# Calculated mean nearest-neighbour distance and extinction coefficient at 193 nm of crystals that contain fluorine

We ran HSE06 calculations in VASP 6.6.1 for 11 crystals that contain fluorine and report their mean nearest-neighbour distance and extinction coefficient at 193 nm in the following table.

| crystal | mean nearest-neighbour distance (Å) | extinction coefficient at 193 nm |
|---|---|---|
| CaHF (P-43m) | 2.362 | 0.483 |
| CaHF (half-Heusler) | 2.362 | 0.009 |
| RbCdF3 (cubic perovskite) | 2.413 | 0.000 |
| VTlF8 (Amm2) | 1.900 | 0.997 |
| Ca4H7F (P-43m) | 2.351 | 1.067 |
| Ca4H3F5 (P-43m) | 2.364 | 0.000 |
| TlSbF8 (Amm2) | 1.985 | 0.382 |
| CsCdF3 (cubic perovskite) | 2.446 | 0.006 |
| CaF2 (fluorite) | 2.372 | 0.000 |
| CaHF (P4/nmm) | 2.363 | 0.411 |
| CaHF (P4_222) | 2.361 | 0.342 |

In most cases, the crystal with the larger mean nearest-neighbour distance has the lower extinction coefficient at 193 nm. An example that does not fit is CaHF (P-43m), whose mean nearest-neighbour distance (2.362 Å) is larger than that of TlSbF8 (1.985 Å), although its extinction coefficient at 193 nm (0.483) is higher than that of TlSbF8 (0.382). Likewise, CsCdF3 has a larger mean nearest-neighbour distance than Ca4H3F5, at 2.446 Å compared with 2.364 Å, and still its extinction coefficient at 193 nm is higher, with 0.006 for CsCdF3 against 0.000 for Ca4H3F5. Compare Ca4H7F (mean nearest-neighbour distance 2.351 Å, extinction coefficient at 193 nm 1.067) with CaHF (P4_222) (mean nearest-neighbour distance 2.361 Å, extinction coefficient at 193 nm 0.342): close in the first, clearly apart in the second. CsCdF3 has the largest mean nearest-neighbour distance in the table, 2.446 Å, and VTlF8 the smallest, 1.900 Å.